**A table of change in volume per atom and distance to the site's neighbours for point defects in crystals that contain sulfur**

I calculated the change in volume per atom and distance to the site's neighbours of 9 point defects in crystals that contain sulfur with PBEsol. The program used was VASP 6.6.1. The results are collected in the table.

| crystal | crystal structure | defect | change in volume (%) | mean distance to neighbours (Å) |
|---|---|---|---|---|
| NiS | NiAs type | 8.33% Au | 3.72 | 2.552 |
| SnPb3S4 | P4/mmm | 6.25% Bi | 1.67 | 3.059 |
| Zn2BeCd3S6 | P3m1 | Bi-doped, cell of 36 atoms | 1.43 | 2.712 |
| Zn3CdSeS3 | R3m | 8.33% Au | 0.56 | 2.475 |
| BaTaS3 | P6_3/mmc | 25% Nb | -0.03 | 2.483 |
| Cr4FeCuS8 | F-43m | 12.5% P | -0.44 | 2.292 |
| NaBiSeS | R3m | Zn-doped, cell of 28 atoms | -1.07 | 2.852 |
| ZnS | R3m | 20% B | -7.23 | 2.125 |
| PdSeS | P2_12_12_1 | 25% N | -8.18 | 2.019 |

When the change in volume per atom is larger, the distance to the site's neighbours is usually larger too. Comparing Zn3CdSeS3 with 8.33% Au and Zn-doped NaBiSeS shows an exception. The change in volume per atom is larger for Zn3CdSeS3 with 8.33% Au (0.56 %) than for Zn-doped NaBiSeS (-1.07 %). The distance to the site's neighbours, however, is smaller for Zn3CdSeS3 with 8.33% Au (2.475 Å) than for Zn-doped NaBiSeS (2.852 Å).